Volume per atom and Young's modulus of crystals that contain phosphorus

The volume per atom and Young's modulus of 7 crystals that contain phosphorus were calculated with PBE+D3(BJ) in VASP 6.6.1 and are gathered in the table that follows.

| crystal | structure | volume per atom (Å³) | Young's modulus (GPa) |
|---|---|---|---|
| HgPBr | Cm | 28.54 | 18.18 |
| ZrPI | P3m1 | 26.31 | 58.03 |
| Zn2PBr | P3m1 | 23.42 | 38.85 |
| Al4As3P | Cm | 22.10 | 106.76 |
| WMoP2Cl2 | P-6m2 | 17.02 | 83.19 |
| InBPN | R3m | 13.79 | 190.96 |
| BP | zinc blende | 11.43 | 381.33 |

On the whole, the volume per atom runs against the Young's modulus. Where the Young's modulus is higher, the volume per atom is usually smaller. Among the crystals that break the pattern are ZrPI and Zn2PBr, where a higher Young's modulus for ZrPI (58.03 GPa against 38.85 GPa) goes with a larger volume per atom (26.31 Å³ against 23.42 Å³).